# Calculated Debye temperature, shear modulus, longitudinal speed of sound and volume per atom for crystals of four elements

We used the unnamed code with PBEsol to calculate the Debye temperature, shear modulus, longitudinal speed of sound and volume per atom of 14 crystals of four elements. The table shows what came out.

```
crystal,elastic Debye temperature (K),shear modulus (GPa),longitudinal speed of sound (km/s),volume per atom (Å³)
Cd4HgTe4Se (Imm2),157.3,14,3.15,33.0
In3Ag3TeSe5 (Cm),210.7,23,3.68,22.4
Th2AsPTe2 (P-4m2),239.7,40,3.97,25.9
Zn4CdTeSe4 (R3m),233.2,23,3.98,24.5
TiTa8NbMo2 (P-1),278.1,66,4.52,17.1
ZnSnAsP (Cc),309.2,37,4.76,23.6
V2Fe2BiSb (P-4m2),289.9,44,4.93,16.2
MgBeGe2As4 (I-4),327.6,35,4.96,22.0
Mg3Zn3Se2S4 (P3m1),300.2,22,5.13,22.0
LaMg2TaO6 (C2/m),383.8,43,5.75,13.4
FeCoRuGe (F-43m),418.0,81,5.86,12.2
Al3GaIn2P6 (P31m),398.7,40,6.11,21.9
Sr4GeSnO8 (C2/m),485.3,71,6.18,13.7
Ta4CrRu3N4 (I4mm),509.5,164,6.31,11.5
```

Of all the crystals in the table, Cd4HgTe4Se has the largest volume per atom (33.0 Å³) and Ta4CrRu3N4 the smallest (11.5 Å³). Most of the time, the crystals whose volume per atom is larger are the ones whose shear modulus is lower. Th2AsPTe2 and Mg3Zn3Se2S4 depart from this pattern. The volume per atom is larger for Th2AsPTe2 (25.9 Å³) than for Mg3Zn3Se2S4 (22.0 Å³), yet the shear modulus of Th2AsPTe2, at 40 GPa, is higher than the 22 GPa found for Mg3Zn3Se2S4.